The table below collects the lattice parameter a and Poisson's ratio of 13 crystals of space group P6_3mc that contain carbon, all of them calculated with PET-OMAD-S in UPET.

| crystal | a (Å) | Poisson's ratio |
|---|---|---|
| NbInC2 | 3.58 | 0.3702 |
| TaInC2 | 3.56 | 0.3642 |
| NbAlC2 | 3.44 | 0.3491 |
| NbGaC2 | 3.40 | 0.3401 |
| ZrSiC2 | 3.35 | 0.3428 |
| HfSiC2 | 3.33 | 0.3489 |
| TaSiC2 | 3.22 | 0.3119 |
| NbSiC2 | 3.21 | 0.3258 |
| TiSiC2 | 3.20 | 0.3090 |
| WSiC2 | 3.09 | 0.3461 |
| SiC | 3.08 | 0.1761 |
| NbAlWC | 3.05 | 0.2458 |
| TiAlWC | 2.99 | 0.2253 |

The Poisson's ratio broadly follows the lattice parameter a, so that crystals whose lattice parameter a is larger tend to have a Poisson's ratio that is higher too. The tendency does not hold everywhere. Compared with WSiC2, TaSiC2 has the larger lattice parameter a (3.22 Å against 3.09 Å) but a Poisson's ratio that is lower, 0.3119 against 0.3461. The comparison of NbGaC2 with HfSiC2 also runs against the trend. With a lattice parameter a of 3.40 Å, NbGaC2 exceeds the 3.33 Å of HfSiC2 and thus has the larger lattice parameter a, but its Poisson's ratio (0.3401) is lower than the value of 0.3489 obtained for HfSiC2. Averaged over the 3 crystals that contain tungsten, the Poisson's ratio comes to 0.2724, compared with 0.3238 for the remainder. A similar lattice parameter a does not imply a similar Poisson's ratio, as WSiC2 and SiC show: their lattice parameters a of 3.09 Å and 3.08 Å nearly coincide, while their Poisson's ratios are 0.3461 and 0.1761. Among these crystals the Poisson's ratio is highest for NbInC2, at 0.3702, and lowest for SiC, at 0.1761.